### Crystals that contain gallium and their calculated bulk modulus and Young's modulus

We computed the bulk modulus and Young's modulus of 11 crystals that contain gallium with MACE-MPA-0 in MACE. The values are listed below. The mean atomic mass in the table is not a result of the calculations. It follows directly from the chemical formula.

| crystal | structure | bulk modulus (GPa) | Young's modulus (GPa) | mean atomic mass (u) |
|---|---|---|---|---|
| GaIn3As4 | P3m1 | 52.7 | 61.53 | 89 |
| GaCuO2 | R3m | 96.4 | 68.99 | 41 |
| GaAl3As4 | P-43m | 79.5 | 90.77 | 56 |
| Ga3P2N | Cmc2_1 | 66.6 | 98.44 | 48 |
| Li3GaIn2O6 | C2/m | 93.9 | 128.69 | 35 |
| GaAuO2 | R-3m | 131.6 | 129.25 | 75 |
| YGaH2O4 | Pm | 115.2 | 130.54 | 28 |
| Y2GaInO6 | R3 | 148.1 | 146.13 | 46 |
| Y2GaInN4 | P2/m | 145.1 | 147.40 | 52 |
| Ga4C3 | R-3m | 144.6 | 162.55 | 45 |
| Al3Ga2SbN6 | Cm | 143.3 | 189.08 | 36 |

The highest bulk modulus in the table belongs to Y2GaInO6, with 148.1 GPa, and the lowest bulk modulus to GaIn3As4, with 52.7 GPa. In most cases, a higher bulk modulus goes together with a higher Young's modulus. Y2GaInO6 is an exception to this trend: its bulk modulus is higher than that of Al3Ga2SbN6 (148.1 GPa against 143.3 GPa), yet its Young's modulus is lower (146.13 GPa against 189.08 GPa). Averaged over the 3 crystals that contain yttrium, the bulk modulus is 136.1 GPa. For the others, the mean is 101.1 GPa.